For 14 crystals that contain tellurium, density and volume per atom were computed with MACE-MPA-0+D3(BJ), using MACE, and are collected below. The mean atomic mass is not a calculated result but follows directly from the formula.

```
crystal      structure  mean atomic mass (u)  density (g/cm³)  volume per atom (Å³)
W2TeSeS2          P3m1                106.40              8.7                20.222
Bi4Te3O3           R3m                126.67              8.7                24.087
LiInBi8Te14       P2/m                149.17              7.6                32.560
BiSbTe2           P3m1                146.48              7.3                33.237
Sb2Te3            C2/m                125.26              6.8                30.730
GeSnSb4Te8          Cm                121.37              6.5                30.968
Sb2TeSeS        P2_1/m                 96.43              5.8                27.702
Cd8Te5Se3           Pm                110.89              5.6                32.660
In2TeSe             Cm                109.05              5.5                32.650
GaInTeSe         P-6m2                 97.78              5.5                29.637
Zn2TeS             R3m                 72.60              5.1                23.611
Al2TeO6        P-42_1m                 30.84              5.1                10.113
Zn6Te2SeS3        P3m1                 68.55              5.0                22.845
Li4TeSeO8         Amm2                 25.88              3.8                11.405
```

BiSbTe2 has the largest volume per atom of the set, 33.237 Å³, while the smallest volume per atom is that of Al2TeO6, 10.113 Å³. Crystals with a higher mean atomic mass tend to have a larger volume per atom as well, though not in every case. Compared with In2TeSe, Bi4Te3O3 has a higher mean atomic mass, 126.67 u against 109.05 u, and nevertheless a smaller volume per atom, 24.087 Å³ against 32.650 Å³.